**Crystals that contain germanium and their calculated mean nearest-neighbour distance and effective electron mass**

For 11 crystals that contain germanium, the mean nearest-neighbour distance and effective electron mass were calculated with rev-vdW-DF2, using VASP 6.6.1. The results are given in the table below.

```json
[
  {"crystal": "GeI2 (CdI2 type)", "mean nearest-neighbour distance (Å)": 3.018, "electron mass (mₑ)": 0.280},
  {"crystal": "Ge4Se3S (P-1)", "mean nearest-neighbour distance (Å)": 2.528, "electron mass (mₑ)": 0.240},
  {"crystal": "GeS (Pnma)", "mean nearest-neighbour distance (Å)": 2.461, "electron mass (mₑ)": 0.267},
  {"crystal": "Ge2SeS (Amm2)", "mean nearest-neighbour distance (Å)": 2.457, "electron mass (mₑ)": 0.238},
  {"crystal": "Ge3Sn5O8 (P4mm)", "mean nearest-neighbour distance (Å)": 2.164, "electron mass (mₑ)": 0.282},
  {"crystal": "ZnGeCS (Pmm2)", "mean nearest-neighbour distance (Å)": 2.077, "electron mass (mₑ)": 0.273},
  {"crystal": "ZnGeO2 (P4mm)", "mean nearest-neighbour distance (Å)": 2.022, "electron mass (mₑ)": 0.878},
  {"crystal": "Mg2GePbO4 (Cm)", "mean nearest-neighbour distance (Å)": 2.019, "electron mass (mₑ)": 0.479},
  {"crystal": "Ge2O3 (Cmcm)", "mean nearest-neighbour distance (Å)": 1.962, "electron mass (mₑ)": 0.829},
  {"crystal": "MgGeO3 (Pnma)", "mean nearest-neighbour distance (Å)": 1.935, "electron mass (mₑ)": 0.384},
  {"crystal": "Ge3SO6 (Cmcm)", "mean nearest-neighbour distance (Å)": 1.767, "electron mass (mₑ)": 0.667}
]
```

The mean nearest-neighbour distance broadly runs against the effective electron mass: where the effective electron mass is larger, the mean nearest-neighbour distance is mostly smaller. One exception concerns GeI2 and Ge2SeS. The effective electron mass is larger for GeI2 (0.280 mₑ) than for Ge2SeS (0.238 mₑ), while the mean nearest-neighbour distance of GeI2, at 3.018 Å, is larger than that of Ge2SeS, at 2.457 Å.

For the 6 crystals that contain oxygen, the effective electron mass averages 0.587 mₑ. The other crystals average 0.260 mₑ. The largest effective electron mass in the table belongs to ZnGeO2, at 0.878 mₑ, and the smallest to Ge2SeS, at 0.238 mₑ. Although the effective electron mass of GeI2 (0.280 mₑ) is close to that of Ge3Sn5O8 (0.282 mₑ), their mean nearest-neighbour distance differs clearly: 3.018 Å against 2.164 Å.